Minimum direct gap and density of crystals of four elements from calculation

The table below lists the minimum direct gap and density of 8 crystals of four elements. I calculated all values with PBE in Quantum ESPRESSO 7.5.

| crystal | structure | minimum direct gap (eV) | density (g/cm³) |
|---|---|---|---|
| Ca2TiSiO6 | Fm-3m | 2.4 | 4.00 |
| Mg2HfTiO6 | Pmm2 | 3.1 | 4.51 |
| Ca2ZrSnO6 | P4/mmm | 2.9 | 4.65 |
| HfSi4GeN8 | I-4 | 2.4 | 5.14 |
| Zr2SiGeO8 | Cmm2 | 2.5 | 5.23 |
| ScAlIn2O6 | P-6m2 | 2.4 | 5.41 |
| KZr2BiO6 | P4/mmm | 2.6 | 6.08 |
| La2ScGaO6 | P4/mmm | 2.9 | 6.38 |

Of all the crystals here, La2ScGaO6 has the highest density (6.38 g/cm³), while Ca2TiSiO6 has the lowest (4.00 g/cm³). In this table I see no clear relation between the density and the minimum direct gap.